**Formation energies for crystals that contain fluorine**

The table below gives calculated formation energies for 12 crystals that contain fluorine, obtained with PBE as implemented in Quantum ESPRESSO 7.5. The column giving mean atomic mass is obtained from each formula and is not an outcome of the calculations.

| crystal | structure | formation energy (eV/atom) | mean atomic mass (u) |
|---|---|---|---|
| Ga4As3F3 | C2 | -1.012 | 56.1 |
| MgZnNF | P-6m2 | -1.230 | 30.7 |
| LiAg5F6 | P-3m1 | -1.259 | 55.0 |
| PtF4 | Fdd2 | -1.288 | 54.2 |
| SbHF2 | P4/mmm | -1.310 | 40.2 |
| NbSb2O7F | Cmmm | -1.649 | 42.5 |
| ZnCdCu2F8 | Cccm | -1.823 | 38.1 |
| Li2AgF3 | P-3m1 | -2.295 | 29.8 |
| Li3CuF6 | Pna2_1 | -2.342 | 19.8 |
| K2NiF4 | I4/mmm | -2.377 | 30.4 |
| Li3CoF6 | R-3 | -2.508 | 19.4 |
| CaLiF3 | cubic perovskite | -3.358 | 20.8 |

Sorting the table by formation energy shows that the mean atomic mass is mostly higher where the formation energy is higher, though not in every case. The trend does not hold for MgZnNF and NbSb2O7F. Although MgZnNF has the higher formation energy of the two (-1.230 eV/atom versus -1.649 eV/atom), its mean atomic mass of 30.7 u is lower than that of NbSb2O7F (42.5 u). Splitting the table, the 5 crystals that contain lithium average -2.352 eV/atom in formation energy, and the remainder -1.527 eV/atom.